### Density and minimum optical phonon frequency computed for a set of crystals that contain aluminium

The table lists the density and minimum optical phonon frequency of 14 crystals that contain aluminium, calculated with r2SCAN in the unnamed code.

```
crystal,structure,density (g/cm³),min. optical phonon at Γ (cm⁻¹)
Li2Al2SeS3,C2,2.4,109.87
Al6Ru,R-3,4.2,148.38
Al2Co,antifluorite,4.2,278.72
LaAl3Hg,I4mm,6.4,50.81
AlGa2AsN2,C222_1,5.2,123.44
Al4SbAsP2,R3m,3.3,54.51
TaAlN,P4/nmm,9.4,92.48
Al2GaSb3,P3m1,4.6,46.29
AlBO3,R-3c,3.6,322.25
Sc3AlBN5,Cm,3.8,-193.21
AlInBN3,P3m1,5.1,102.21
Al2RhMo,P4/mmm,7.4,77.53
Al2In2CoAu,R-3m,7.7,76.47
AlCu2Ag,P-3m1,7.8,68.92
```

Within this table, the density cannot be read from the minimum optical phonon frequency. AlBO3 has the highest minimum optical phonon frequency in the set, 322.25 cm⁻¹, while Sc3AlBN5 has the lowest minimum optical phonon frequency, -193.21 cm⁻¹.

The phonon frequencies are tabulated with imaginary values written as negative numbers. A structure with an imaginary frequency is not stable in this form.